# Formation energy, band gap and mean nearest-neighbour distance for a set of crystals of space group R3

The formation energy, band gap and mean nearest-neighbour distance were calculated for 15 crystals of space group R3. The method is PBEsol. The program is Quantum ESPRESSO. Mean atomic mass is fixed by the formula. It is not an output of the calculations.

| crystal | mean atomic mass (u) | formation energy (eV/atom) | band gap (eV) | mean nearest-neighbour distance (Å) |
|---|---|---|---|---|
| Au6AsPS6 | 106 | -0.0466 | 1.3 | 2.28 |
| TaWMoN3 | 84 | -0.7444 | 0.0 | 2.18 |
| Cd2Ge2Br3N3 | 65 | -0.1014 | 0.0 | 2.19 |
| TaCr3Si4 | 56 | -0.3331 | 0.0 | 2.34 |
| Ga2InBiO6 | 56 | -1.6219 | 1.6 | 2.01 |
| Co3MoSi3Ge | 54 | -0.4107 | 0.0 | 2.32 |
| YIn3O6 | 53 | -2.1393 | 2.0 | 2.14 |
| BaSrScNbO6 | 46 | -3.2144 | 2.9 | 2.13 |
| Li4Ta3NbO12 | 43 | -2.7450 | 3.6 | 1.94 |
| NaTi2BiO6 | 42 | -2.5049 | 2.7 | 1.97 |
| Na2HfMoO6 | 42 | -2.4938 | 1.8 | 2.02 |
| YGa3O6 | 39 | -2.3128 | 2.9 | 1.97 |
| Li2SbAsO6 | 31 | -1.6574 | 3.2 | 1.90 |
| Mg2ZrTiO6 | 28 | -3.1144 | 3.9 | 1.97 |
| YAl3O6 | 27 | -3.1753 | 5.0 | 1.91 |

The mean nearest-neighbour distance ranges from 1.90 Å for Li2SbAsO6 to 2.34 Å for TaCr3Si4. The band gap and the mean nearest-neighbour distance tend to move in opposite directions. A larger band gap mostly goes with a smaller mean nearest-neighbour distance. The tendency does not hold for Au6AsPS6 and TaWMoN3. The band gap of Au6AsPS6 is larger (1.3 eV, against 0.0 eV for TaWMoN3). Its mean nearest-neighbour distance is larger (2.28 Å, against 2.18 Å). A further exception is YIn3O6 compared with Ga2InBiO6. The band gap of YIn3O6 is larger, 2.0 eV compared with 1.6 eV. Yet its mean nearest-neighbour distance, 2.14 Å, is larger than the 2.01 Å of Ga2InBiO6. Consider YAl3O6 1.91 Å, YGa3O6 1.97 Å, YIn3O6 2.14 Å. One element goes down a group from each crystal to the next. The mean nearest-neighbour distance rises every time.

Measured band gaps are usually larger than those from PBEsol.